Crystals that contain sulfur and their band gaps

We calculated band gaps for 9 crystals that contain sulfur with PBE, using CP2K, and put the results in the table below. For the structures, we started from ones relaxed with LDA. The mean atomic mass follows directly from the chemical formula, so no calculation was needed for it.

| crystal | structure | mean atomic mass (u) | band gap (eV) |
|---|---|---|---|
| NaVSeS | P-6m2 | 46.2 | 0.16 |
| SiGeSn2S8 | Cmm2 | 49.6 | 0.00 |
| Cu8SeS7 | P3m1 | 50.7 | 0.00 |
| NaNbSeS | P-6m2 | 56.7 | 0.56 |
| Zr3HfS8 | P-4m2 | 59.1 | 0.81 |
| Cd8SeS7 | P3m1 | 75.2 | 0.87 |
| ZrHfTeSO2 | P2_1 | 76.9 | 1.76 |
| In4TeSe2S | Fmm2 | 97.1 | 0.00 |
| TaPbS2 | P6_3/mmc | 113.1 | 0.00 |

There's no obvious trend connecting band gap with mean atomic mass in these data.